# Table of maximum shift of a host atom and outward shift of the neighbours for point defects in crystals that contain silicon

Here we give the maximum shift of a host atom and outward shift of the neighbours of 11 point defects in crystals that contain silicon. The values come from PBEsol calculations in GPAW 26.7.0.

```
crystal    crystal structure                                                defect  max. shift of a host atom (Å)  mean outward shift of neighbours (Å)
Si5Sn2C                 Cmm2            Si vacancy (site 2 of 3), cell of 31 atoms                            0.6                                −0.382
Si2GeC                  P3m1      C-on-Ge antisite (site 1 of 2), cell of 32 atoms                            1.0                                −0.379
SiGe                   I-4m2  Si vacancy (next to 2 Ge and 2 Si), cell of 29 atoms                            0.5                                −0.332
Si2Ge3Sn                P3m1                   Ge-on-Sn antisite, cell of 24 atoms                            0.1                                −0.116
TiSi4C5                 P3m1             C vacancy (site 3 of 5), cell of 39 atoms                            0.1                                −0.105
Zr2SiGeO8                I-4     Ge-on-Zr antisite (site 2 of 2), cell of 24 atoms                            0.1                                −0.049
SiGeC                   P3m1            Si vacancy (3-fold site), cell of 23 atoms                            1.9                                 0.021
SiGe3                   P3m1                   Ge-on-Si antisite, cell of 36 atoms                            0.0                                 0.039
SiGe3Sn2                P3m1    Sn-on-Si antisite (next to 4 Sn), cell of 36 atoms                            0.2                                 0.165
Si3Ge                     Cm            Si vacancy (site 6 of 9), cell of 23 atoms                            0.8                                 0.183
SiC                     P3m1            Si vacancy (site 1 of 5), cell of 39 atoms                            0.3                                 0.258
```

- The maximum shift of a host atom ranges from 0.0 Å for the Ge-on-Si antisite in SiGe3 to 1.9 Å for the Si vacancy in SiGeC.
- No clear pattern connects the outward shift of the neighbours with the maximum shift of a host atom in this table.
- The maximum shift of a host atom averages 0.8 Å over the 5 crystals that contain carbon. Over the other crystals it averages 0.3 Å.